This table gives computed volume per atom, density and formation energy for 10 crystals of space group Immm. The calculations used PBEsol as implemented in VASP. We list the mean atomic mass for reference. It derives from the formula, not from the calculations.

| crystal | volume per atom (Å³) | density (g/cm³) | formation energy (eV/atom) | mean atomic mass (u) |
|---|---|---|---|---|
| K2SnO2 | 20.192 | 3.8 | −1.1407 | 45.78 |
| Sc4Al3N7 | 10.008 | 4.3 | −1.7123 | 25.63 |
| Cr2MoB12 | 7.681 | 4.8 | −0.2801 | 21.98 |
| RuSi3O8 | 8.532 | 5.1 | −2.3058 | 26.11 |
| Zr3SnO8 | 12.638 | 5.7 | −3.0446 | 43.36 |
| TiNbB4 | 8.748 | 5.8 | −0.9759 | 30.67 |
| Ge2SnTe3 | 27.548 | 6.5 | −0.1402 | 107.80 |
| Cd5Se4S | 21.896 | 6.9 | −0.4755 | 91.00 |
| AgPt2AsO4 | 12.479 | 10.6 | −0.2397 | 79.62 |
| Cu4Pt | 12.200 | 12.2 | −0.0689 | 89.85 |

The density reaches its maximum of 12.2 g/cm³ for Cu4Pt. Its minimum, 3.8 g/cm³, belongs to K2SnO2. We observe a positive trend between the mean atomic mass and the density. Exceptions may occur. An exception appears for K2SnO2 and RuSi3O8. Their mean atomic masses are 45.78 u and 26.11 u, so the mean atomic mass of K2SnO2 is higher. Their densities are 3.8 g/cm³ and 5.1 g/cm³, so the density of K2SnO2 is lower. K2SnO2 is less dense than RuSi3O8 despite its heavier atoms. The reason is the volume per atom, which is 20.192 Å³ for K2SnO2 and 8.532 Å³ for RuSi3O8. Since density is the mean atomic mass divided by this volume, the extra room outweighs the extra mass. With mean atomic masses of 91.00 u and 89.85 u, Cd5Se4S and Cu4Pt are almost equal in mean atomic mass. Their densities, 6.9 g/cm³ and 12.2 g/cm³, are well apart.